Volume per atom and density of crystals of space group P-6m2

Using VASP, the volume per atom and density were calculated at the r2SCAN+D3(BJ) level for 6 crystals of space group P-6m2, and the values are summarised in the following table. Unlike the other columns, the mean atomic mass is obtained from the formula rather than from the calculations. Not all of the crystals listed need be obtainable in practice. Calculations such as these do not address that question, and some of the structures exist only on paper.

| crystal | volume per atom (Å³) | density (g/cm³) | mean atomic mass (u) |
|---|---|---|---|
| YAl2B3N6 | 11.5 | 3.125 | 21.61 |
| Al2InB3N6 | 13.2 | 2.994 | 23.77 |
| TaNbMo2S8 | 18.6 | 5.362 | 60.19 |
| HfWS4 | 19.8 | 6.853 | 81.76 |
| PtWS4 | 18.7 | 7.521 | 84.53 |
| WMoTe2Se2 | 22.8 | 8.394 | 115.49 |

Broadly speaking, the mean atomic mass follows the volume per atom: where one is larger, the other is usually higher. The comparison of HfWS4 with PtWS4 runs counter to this trend. Although HfWS4 has the larger volume per atom of the two (19.8 Å³ against 18.7 Å³), its mean atomic mass is lower (81.76 u against 84.53 u). WMoTe2Se2 shows the largest volume per atom (22.8 Å³) and YAl2B3N6 the smallest (11.5 Å³).